Molybdenum-doped crystals: calculated distance to the site's neighbours and change in volume per atom

The table below lists the distance to the site's neighbours and change in volume per atom of 6 molybdenum-doped crystals, which I calculated with PET-OMat-S in UPET.

| crystal | crystal structure | defect | mean distance to neighbours (Å) | change in volume (%) |
|---|---|---|---|---|
| NbVO5 | Pnma | Mo-doped, cell of 28 atoms | 1.77 | 1.45 |
| ScV2AgO7 | C2 | Mo-doped, cell of 33 atoms | 1.79 | 1.24 |
| TiAu4 | I4/m | Mo-doped, cell of 30 atoms | 2.90 | 0.21 |
| In2O3 | Ia-3 | Mo-doped, cell of 40 atoms | 2.17 | -0.27 |
| NbN | WC type | Mo-doped, cell of 36 atoms | 2.21 | -0.53 |
| TiSb2 | I4/mcm | Mo-doped, cell of 24 atoms | 2.91 | -0.61 |

The distance to the site's neighbours and the change in volume per atom tended to move in opposite directions: where the distance to the site's neighbours was larger, the change in volume per atom was mostly smaller. This did not hold for Mo-doped TiAu4 compared with Mo-doped In2O3. With a larger distance to the site's neighbours of 2.90 Å against 2.17 Å, Mo-doped TiAu4 still had a larger change in volume per atom, 0.21 % against -0.27 %.